**Computed mean nearest-neighbour distance and density for crystals that contain tantalum**

For 9 crystals that contain tantalum, the mean nearest-neighbour distance and density were obtained from WC calculations in GPAW and are collected in the following table. The mean atomic mass is included for reference and is derived from the chemical formula rather than from the calculations. The synthesizability of these crystals cannot be inferred from calculations of this kind, and a number of them exist only on paper.

```
crystal                    mean nearest-neighbour distance (Å)  mean atomic mass (u)  density (g/cm³)
K2TaNbO6 (Imm2)                                         2.0979                  44.8              5.8
SrTaNO2 (P4mm)                                          2.0936                  62.9              7.8
Ba2TaSnO6 (Fm-3m)                                       2.2090                  67.0              7.5
Ba2LaTaO6 (Pmm2)                                        2.1380                  69.1              6.4
LuTaO4 (Cmmm)                                           2.0164                  70.0              9.1
BaTaO3 (cubic perovskite)                               2.2099                  73.3              8.9
TaSe4 (P4/mcc)                                          2.5701                  99.4              7.5
Ta6As5P (P-62m)                                         2.5753                 124.3             12.2
TiTaW2 (Pmmm)                                           2.7486                 149.1             15.3
```

A higher mean atomic mass is generally accompanied by a larger mean nearest-neighbour distance, although the trend is not strict. A deviation is observed for LuTaO4 compared with K2TaNbO6. Its mean atomic mass is higher (70.0 u against 44.8 u), but its mean nearest-neighbour distance (2.0164 Å) is smaller than that of K2TaNbO6 (2.0979 Å). The smallest mean nearest-neighbour distance is obtained for LuTaO4, with 2.0164 Å, and the largest for TiTaW2, with 2.7486 Å.